# Fermi velocity and mean nearest-neighbour distance for crystals of space group P4/mmm

This memo covers 13 crystals of space group P4/mmm. Their Fermi velocity and mean nearest-neighbour distance were calculated with VASP using PBEsol, and the results are tabulated below.

| crystal | mean Fermi velocity (×10⁵ m/s) | mean nearest-neighbour distance (Å) |
|---|---|---|
| MgTaN2 | 9.538 | 2.1271 |
| Al2FeRu | 3.514 | 2.5153 |
| AlCu2Rh | 6.433 | 2.5263 |
| TaNbSi2 | 5.503 | 2.5491 |
| TiTaCo2 | 2.904 | 2.5865 |
| Ni2AuSn | 3.851 | 2.6627 |
| Mg2CoAg | 4.189 | 2.6661 |
| LiAl | 10.925 | 2.7021 |
| Ti2ZnPt | 2.918 | 2.7028 |
| Al3Mo | 5.487 | 2.7452 |
| Cu2AuSn | 10.489 | 2.7631 |
| NiPt2Sn | 2.361 | 2.7638 |
| MgIn | 12.948 | 3.1471 |

For Fermi velocity, the extremes are MgIn at 12.948 ×10⁵ m/s and NiPt2Sn at 2.361 ×10⁵ m/s, the former being the highest and the latter the lowest in the table. Comparing Fermi velocity with mean nearest-neighbour distance across the table shows no obvious pattern. Splitting the table, the 3 crystals that contain magnesium give a mean Fermi velocity of 8.892 ×10⁵ m/s and the others 5.439 ×10⁵ m/s.